The following table holds calculated density of states near the Fermi level, maximum zone-centre phonon frequency without LO shift and minimum optical phonon frequency for 12 crystals of two elements. Tblite 0.8.0 was used with GFN1-xTB for all of them.

| crystal | structure | DOS within 0.2 eV of the Fermi level (states/eV per atom) | max. phonon at Γ, no LO shift (cm⁻¹) | min. optical phonon at Γ (cm⁻¹) |
|---|---|---|---|---|
| SiC | P3m1 | 0.20 | 829.9 | 184 |
| Ge7Sn | Amm2 | 0.03 | 239.7 | 35 |
| LiC6 | P6/mmm | 0.19 | 1395.9 | 192 |
| SiGe | I-4m2 | 0.44 | 432.5 | 73 |
| Ge2C | P-3m1 | 0.51 | 553.0 | 39 |
| SnC7 | P3m1 | 0.28 | 1226.1 | 106 |
| Ge4C | Imma | 0.27 | 514.3 | -853 |
| Nb5S4 | I4/m | 1.14 | 219.6 | 65 |
| Ge7Sn | Pmm2 | 0.03 | 237.8 | 46 |
| Ge3C | P-4m2 | 0.07 | 441.7 | 78 |
| WS3 | ReO3 type | 0.40 | 425.2 | 98 |
| Ge7Sn | P-43m | 0.04 | 229.9 | 52 |

The mean density of states near the Fermi level is 0.10 states/eV per atom for the 4 crystals that contain tin. It is 0.40 states/eV per atom for the others. Compare the minimum optical phonon frequency with the density of states near the Fermi level. No clear pattern appears. Check the phonon table for negative frequencies. Each one stands for an imaginary frequency. Their presence means that this form of the structure is not stable.